Computed minimum direct gap, ionisation energy and electron affinity for a set of films with (010) faces

Here we compare 9 films with (010) faces in terms of their minimum direct gap, ionisation energy and electron affinity. The values were computed with WC, using SIESTA 5.4.2. The crystal structures had been relaxed beforehand with r2SCAN.

| crystal | crystal structure | film | minimum direct gap (eV) | ionisation energy (eV) | electron affinity (eV) |
|---|---|---|---|---|---|
| ScTaO4(010) | P2/c | 5.7 Å | 4.04 | 7.0 | 2.964 |
| Na5LiC6(010) | Imm2 | 18.2 Å | 3.30 | 4.5 | 1.191 |
| CuPbAsO4(010) | P-1 | 11.4 Å | 2.10 | 5.6 | 3.533 |
| MgZnO2(010) | Pmc2_1 | 16.8 Å | 1.78 | 5.0 | 3.234 |
| Al3GaIn2As3P3(010) | Cm | 12.1 Å | 1.44 | 5.1 | 3.966 |
| Sc2Ge2Te4Se(010) | Cm | 11.5 Å | 1.21 | 4.9 | 3.809 |
| In3SbAsP(010) | Cm | 8.9 Å | 1.07 | 4.8 | 3.743 |
| Ge2TeSe(010) | Cm | 8.1 Å | 1.04 | 4.9 | 4.057 |
| Sn2Te5(010) | C2/m | 8.6 Å | 0.70 | 4.7 | 4.030 |

As a rule, crystals with a larger electron affinity tend to have a smaller minimum direct gap, though the tendency is not strict. A counterexample is provided by Al3GaIn2As3P3(010) and In3SbAsP(010). With an electron affinity of 3.966 eV, Al3GaIn2As3P3(010) lies above In3SbAsP(010) at 3.743 eV, but its minimum direct gap, at 1.44 eV, is larger than the 1.07 eV found for In3SbAsP(010).

For the 3 crystals that contain tellurium, the minimum direct gap averages 0.98 eV. The other crystals in the table average 2.29 eV. The minimum direct gap is largest for ScTaO4(010) (4.04 eV) and smallest for Sn2Te5(010) (0.70 eV).